Minimum optical phonon frequency, volume per atom and maximum zone-centre phonon frequency without LO shift in a set of crystals of four elements

This table presents the minimum optical phonon frequency, volume per atom and maximum zone-centre phonon frequency without LO shift of 13 crystals of four elements. The values were computed with SevenNet-l3i5 using SevenNet.

```
crystal,min. optical phonon at Γ (cm⁻¹),volume per atom (Å³),"max. phonon at Γ, no LO shift (cm⁻¹)"
YAlGa2N4 (P-42m),147,13.17,690
HfIn2SiO7 (Cm),69,14.00,992
NiCu2PdSn4 (P-3m1),56,19.01,229
TiTa2Cr2C5 (I4/mmm),37,10.15,715
YSbTeSe (R3m),37,29.45,164
Cs4NbTlBr12 (R-3m),17,41.16,227
Cs2HfI3Br3 (R3m),15,43.82,190
Sc2AlInO6 (P-6m2),-63,12.03,745
KLaHf2Se6 (P4/mmm),-68,28.18,267
In4TeSeO4 (Cmmm),-89,16.68,527
NaSc2NbO6 (P4mm),-104,13.65,806
Ga4TeSeO4 (Cmmm),-152,13.52,539
LaY2AlO6 (P3m1),-167,13.37,655
```

The extremes of the volume per atom in this set are Cs2HfI3Br3, at 43.82 Å³, and TiTa2Cr2C5, at 10.15 Å³, the former being the largest and the latter the smallest. A larger volume per atom is usually accompanied by a lower maximum zone-centre phonon frequency without LO shift in this table.

Not every crystal fits. HfIn2SiO7 has a larger volume per atom than YAlGa2N4 (14.00 Å³ against 13.17 Å³), but a higher maximum zone-centre phonon frequency without LO shift (992 cm⁻¹ against 690 cm⁻¹). Averaged over the 6 crystals that contain oxygen, the volume per atom is 13.88 Å³. For the remaining crystals the average is 26.42 Å³.

Imaginary frequencies are listed in the table as negative numbers by convention, and their presence shows that the structure, as considered here, is not stable.